This file covers 14 crystals that contain gallium. Their minimum direct gaps are results of calculations with LDA in PySCF, not measured values. The crystal structures were relaxed beforehand with PBEsol. The mean atomic mass is determined by the formula and is therefore independent of the method used.

\begin{tabular}{lrr}
\hline
crystal & mean atomic mass (u) & minimum direct gap (eV) \\
\hline
GaAl3N4 (Pm-3m) & 26 & 1.756 \\
ScAlGa2O6 (R3) & 31 & 3.668 \\
GaAlN2 (Pmn2\_1) & 31 & 2.953 \\
AlGa2N3 (P6\_3mc) & 35 & 2.511 \\
YAlGa2O6 (R3) & 35 & 3.369 \\
Ga3AlN4 (P-43m) & 37 & 2.328 \\
AlGa2InO6 (R3) & 38 & 2.753 \\
GaAlP2 (P3m1) & 40 & 1.464 \\
GaN (NiAs type) & 42 & 1.636 \\
AlGa2P3 (P3m1) & 43 & 1.705 \\
Al2Ga2AsP3 (Amm2) & 45 & 1.257 \\
GaP (zinc blende) & 50 & 1.605 \\
AgGaS2 (I-42d) & 60 & 0.757 \\
AlGa2Sb3 (P6\_3mc) & 89 & 0.149 \\
\hline
\end{tabular}

A higher mean atomic mass goes, for most of the crystals, with a smaller minimum direct gap. The tendency does not hold for YAlGa2O6 and GaAl3N4. Although the mean atomic mass of YAlGa2O6 is higher (35 u compared with 26 u), its minimum direct gap, 3.369 eV, is larger than that of GaAl3N4, 1.756 eV.

For the 3 crystals that contain oxygen, the minimum direct gap averages 3.263 eV. The other crystals average 1.647 eV. Of the crystals listed, ScAlGa2O6 has the largest minimum direct gap (3.668 eV) and AlGa2Sb3 the smallest (0.149 eV).